I ran r2SCAN calculations in VASP for 6 crystals of space group P4/mmm, and the table gives their density, Fermi velocity and density of states near the Fermi level. Unlike the other columns, the mean atomic mass follows from the formula alone and needs no calculation.

```json
[
  {"crystal": "In2TeS", "mean atomic mass (u)": 97.32, "density (g/cm³)": 6.1, "mean Fermi velocity (×10⁵ m/s)": 9.229, "DOS within 0.2 eV of the Fermi level (states/eV per atom)": 0.4},
  {"crystal": "CdPtS2", "mean atomic mass (u)": 92.90, "density (g/cm³)": 8.6, "mean Fermi velocity (×10⁵ m/s)": 9.601, "DOS within 0.2 eV of the Fermi level (states/eV per atom)": 0.3},
  {"crystal": "MgPd", "mean atomic mass (u)": 65.36, "density (g/cm³)": 6.9, "mean Fermi velocity (×10⁵ m/s)": 8.439, "DOS within 0.2 eV of the Fermi level (states/eV per atom)": 0.3},
  {"crystal": "LaNbC2", "mean atomic mass (u)": 63.96, "density (g/cm³)": 7.1, "mean Fermi velocity (×10⁵ m/s)": 4.814, "DOS within 0.2 eV of the Fermi level (states/eV per atom)": 0.2},
  {"crystal": "SnSF2", "mean atomic mass (u)": 47.19, "density (g/cm³)": 3.8, "mean Fermi velocity (×10⁵ m/s)": 1.566, "DOS within 0.2 eV of the Fermi level (states/eV per atom)": 0.7},
  {"crystal": "CaFeO2", "mean atomic mass (u)": 31.98, "density (g/cm³)": 4.5, "mean Fermi velocity (×10⁵ m/s)": 3.777, "DOS within 0.2 eV of the Fermi level (states/eV per atom)": 0.3}
]
```

The density and the Fermi velocity tend to move together in this set: crystals with a higher density usually have a higher Fermi velocity. An exception to this is LaNbC2. Its density (7.1 g/cm³) is higher than that of In2TeS (6.1 g/cm³), yet its Fermi velocity (4.814 ×10⁵ m/s) is lower than the 9.229 ×10⁵ m/s of In2TeS. At the top of the density range is CdPtS2 with 8.6 g/cm³, and at the bottom is SnSF2 with 3.8 g/cm³.